The change in volume per atom, maximum gap near the Fermi level and distance to the site's neighbours given below for 13 point defects in crystals that contain bismuth come from calculations with r2SCAN+D3(BJ) in the unnamed plane-wave code.

```json
[
  {"crystal": "BiSb3Te6", "crystal structure": "P1", "defect": "Cl-doped, cell of 30 atoms", "change in volume (%)": -0.4, "max. gap near the Fermi level (eV)": 0.278, "mean distance to neighbours (Å)": 3.22},
  {"crystal": "Bi3Sb3Te5Se4", "crystal structure": "P1", "defect": "As-doped, cell of 30 atoms", "change in volume (%)": -1.5, "max. gap near the Fermi level (eV)": 0.367, "mean distance to neighbours (Å)": 2.80},
  {"crystal": "BiSb3Te5Se", "crystal structure": "R3m", "defect": "Cl-doped, cell of 40 atoms", "change in volume (%)": 0.7, "max. gap near the Fermi level (eV)": 0.377, "mean distance to neighbours (Å)": 2.98},
  {"crystal": "Bi2SeO2", "crystal structure": "I4/mmm", "defect": "P-doped, cell of 25 atoms", "change in volume (%)": -0.3, "max. gap near the Fermi level (eV)": 0.455, "mean distance to neighbours (Å)": 3.52},
  {"crystal": "Bi2Te2S", "crystal structure": "R-3m", "defect": "Br-doped, cell of 35 atoms", "change in volume (%)": 0.4, "max. gap near the Fermi level (eV)": 0.539, "mean distance to neighbours (Å)": 3.09},
  {"crystal": "BiI", "crystal structure": "C2/m", "defect": "Se-doped, cell of 24 atoms", "change in volume (%)": -2.4, "max. gap near the Fermi level (eV)": 0.619, "mean distance to neighbours (Å)": 2.74},
  {"crystal": "GeBiTe3", "crystal structure": "P-31m", "defect": "Sb-doped, cell of 30 atoms", "change in volume (%)": -0.5, "max. gap near the Fermi level (eV)": 0.653, "mean distance to neighbours (Å)": 3.11},
  {"crystal": "InBi3Se6", "crystal structure": "Cm", "defect": "Hf-doped, cell of 30 atoms", "change in volume (%)": -0.3, "max. gap near the Fermi level (eV)": 0.688, "mean distance to neighbours (Å)": 2.70},
  {"crystal": "Ag2BiO3", "crystal structure": "Pc", "defect": "Pd-doped, cell of 24 atoms", "change in volume (%)": -0.1, "max. gap near the Fermi level (eV)": 0.872, "mean distance to neighbours (Å)": 2.02},
  {"crystal": "BiTeF", "crystal structure": "P6_3mc", "defect": "Sb-doped, cell of 24 atoms", "change in volume (%)": -2.3, "max. gap near the Fermi level (eV)": 0.897, "mean distance to neighbours (Å)": 2.97},
  {"crystal": "Al4Bi2O9", "crystal structure": "Pbam", "defect": "P-doped, cell of 30 atoms", "change in volume (%)": 4.3, "max. gap near the Fermi level (eV)": 1.095, "mean distance to neighbours (Å)": 2.43},
  {"crystal": "BiS2", "crystal structure": "C2/m", "defect": "Sb-doped, cell of 36 atoms", "change in volume (%)": -0.1, "max. gap near the Fermi level (eV)": 1.325, "mean distance to neighbours (Å)": 2.71},
  {"crystal": "AgBiP2Se6", "crystal structure": "R-3", "defect": "Te-doped, cell of 40 atoms", "change in volume (%)": 1.0, "max. gap near the Fermi level (eV)": 1.483, "mean distance to neighbours (Å)": 2.44}
]
```

The distance to the site's neighbours and the maximum gap near the Fermi level broadly move in opposite directions: a larger distance to the site's neighbours usually comes with a smaller maximum gap near the Fermi level. Sb-doped GeBiTe3 and As-doped Bi3Sb3Te5Se4 go against this tendency: with a distance to the site's neighbours of 3.11 Å, Sb-doped GeBiTe3 exceeds As-doped Bi3Sb3Te5Se4 (2.80 Å) in this respect, yet its maximum gap near the Fermi level, 0.653 eV, is larger than that of As-doped Bi3Sb3Te5Se4, 0.367 eV.